This table gives effective electron mass, mean nearest-neighbour distance, formation energy and band gap for 6 crystals of space group C2/m, all values calculated with PBE in VASP 6.6.1.

\begin{tabular}{lrrrr}
\hline
crystal & electron mass (mₑ) & mean nearest-neighbour distance (Å) & formation energy (eV/atom) & band gap (eV) \\
\hline
TaPb2SbS6 & 0.2 & 2.5718 & -0.50 & 0.360 \\
TiPt2SnS8 & 0.4 & 2.4284 & -0.54 & 0.388 \\
CaMg2AsN & 0.2 & 2.2553 & -0.75 & 0.633 \\
Ta2Zn2O7 & 1.2 & 1.8960 & -2.27 & 3.384 \\
Ca10ZnCdO12 & 0.4 & 2.3616 & -2.65 & 3.018 \\
YAlSi2O7 & 0.5 & 1.7129 & -3.05 & 4.543 \\
\hline
\end{tabular}

TaPb2SbS6 has the smallest band gap (0.360 eV), and YAlSi2O7 the largest (4.543 eV). In most cases the band gap is smaller where the mean nearest-neighbour distance is larger. Ca10ZnCdO12 departs from this: its mean nearest-neighbour distance is larger than that of CaMg2AsN (2.3616 Å against 2.2553 Å), yet its band gap is larger (3.018 eV against 0.633 eV).

Calculated with PBE, band gaps usually fall below the measured values.